The table below lists the minimum direct gaps of 10 crystals that contain bismuth, as calculated with r2SCAN in VASP 6.6.1. The geometries entering the workflow had already been relaxed using LDA, not the method of the property calculations. While the other values are calculated, the mean atomic mass is simply obtained from the chemical formula.

| crystal | structure | mean atomic mass (u) | minimum direct gap (eV) |
|---|---|---|---|
| MgTiBi2O6 | R3 | 59 | 3.05 |
| MgSnBi2O6 | R3 | 66 | 3.74 |
| Sr2TaBiO6 | I4/m | 66 | 2.92 |
| MgHfBi2O6 | R3 | 72 | 3.60 |
| K3Bi | P6_3/mmc | 82 | 0.60 |
| SnPbBi2O6 | R3 | 84 | 2.65 |
| AgBiO2 | P2_1/m | 87 | 2.07 |
| AgBiO2 | R-3m | 87 | 2.37 |
| TaPb2BiO6 | I4/m | 90 | 2.15 |
| Bi2Se3 | Pnma | 131 | 1.22 |

Comparing the columns shows that a smaller minimum direct gap mostly accompanies a higher mean atomic mass, even if the pattern has exceptions. A counterexample appears with TaPb2BiO6 and K3Bi: with 90 u against 82 u, TaPb2BiO6 has the higher mean atomic mass, and still its minimum direct gap is larger, at 2.15 eV compared with 0.60 eV. Averaged over the 3 crystals that contain magnesium, the minimum direct gap is 3.46 eV. For the rest of the table the mean is 2.00 eV. The largest minimum direct gap in this set belongs to MgSnBi2O6 (3.74 eV), and the smallest minimum direct gap belongs to K3Bi (0.60 eV).